Mean nearest-neighbour distance and surface energy for a set of films with (11-20) faces

For 14 films with (11-20) faces, we collect here the mean nearest-neighbour distance and surface energy as obtained from MACE-MPA-0 calculations carried out in MACE.

```
crystal          crystal structure    film  mean nearest-neighbour distance (Å)  surface energy (J/m²)
ZnCdTe2(11-20)                 R3m   4.5 Å                                 2.67                  0.137
LaBiS3(11-20)                 P3m1   6.9 Å                                 2.66                  0.258
MgTe(11-20)               wurtzite  11.4 Å                                 2.77                  0.295
Na6BiSb(11-20)               P-6m2  10.9 Å                                 3.12                  0.301
In2S3(11-20)                  R-3c   6.6 Å                                 2.53                  0.353
AlGaSbAs(11-20)               P3m1   6.2 Å                                 2.50                  0.425
BaS(11-20)               NiAs type  10.9 Å                                 3.12                  0.579
AlInCO(11-20)                 P3m1   5.2 Å                                 1.95                  0.628
HfAs(11-20)               P6_3/mmc   7.5 Å                                 2.62                  1.310
Cu2Pt(11-20)                 P-3m1   4.0 Å                                 2.50                  1.700
Cr2WP3(11-20)                P-6m2   7.8 Å                                 2.31                  2.126
FeNi(11-20)                WC type   6.3 Å                                 2.44                  2.527
LuB2(11-20)                 P6/mmm   8.0 Å                                 2.03                  2.536
Re(11-20)                      hcp   6.9 Å                                 2.52                  3.239
```

The mean nearest-neighbour distance and the surface energy broadly move in opposite directions: where the mean nearest-neighbour distance is larger, the surface energy is usually lower. Not every pair follows this pattern. Although Re(11-20) has a larger mean nearest-neighbour distance than AlInCO(11-20), 2.52 Å versus 1.95 Å, its surface energy of 3.239 J/m² is higher than that of AlInCO(11-20), which is 0.628 J/m². Although the mean nearest-neighbour distance of In2S3(11-20) (2.53 Å) is close to that of Re(11-20) (2.52 Å), the surface energy is quite different: 0.353 J/m² for In2S3(11-20) against 3.239 J/m² for Re(11-20).